The table below gives the effective electron mass and band gap of 15 crystals that contain tin, as calculated with TASK in GPAW. Before these calculations, the structures were relaxed with PBEsol.

| crystal | structure | electron mass (mₑ) | band gap (eV) |
|---|---|---|---|
| Li8SnO6 | R-3 | 0.72 | 5.85 |
| Zr2HfSnO8 | I-42m | 0.93 | 5.21 |
| MgHfZnSnO6 | R3 | 0.42 | 4.87 |
| HfZn2SnO6 | R3 | 0.36 | 4.36 |
| HfSi2SnO8 | Immm | 0.41 | 4.32 |
| ZrHfSn2O6 | R3m | 0.44 | 4.05 |
| SnSiO4 | Cmmm | 0.33 | 3.92 |
| MgZnSn2O6 | R3 | 0.32 | 3.62 |
| HfSi2SnO8 | Pmmm | 0.47 | 3.53 |
| ZnCdSn2O6 | R3 | 0.25 | 2.83 |
| SiGeSnN4 | I2_12_12_1 | 0.28 | 2.76 |
| BaSn2PbO6 | Imm2 | 0.39 | 2.62 |
| ZrSnO3 | P4mm | 0.34 | 2.44 |
| Si4GeSn | I-4m2 | 0.25 | 0.67 |
| Si5Sn | P3m1 | 0.28 | 0.48 |

- Where the effective electron mass is larger, the band gap is mostly larger too.
- Against this tendency, HfSi2SnO8 (Pmmm) has a larger effective electron mass than HfZn2SnO6 (0.47 mₑ against 0.36 mₑ) and still a smaller band gap (3.53 eV against 4.36 eV).
- Likewise, BaSn2PbO6 does not follow the tendency when set beside MgZnSn2O6. At 0.39 mₑ, its effective electron mass is larger than the 0.32 mₑ of MgZnSn2O6, while its band gap (2.62 eV) is smaller than that of MgZnSn2O6 (3.62 eV).
- The mean effective electron mass is 0.57 mₑ among the 3 crystals that contain zirconium and 0.37 mₑ among the others.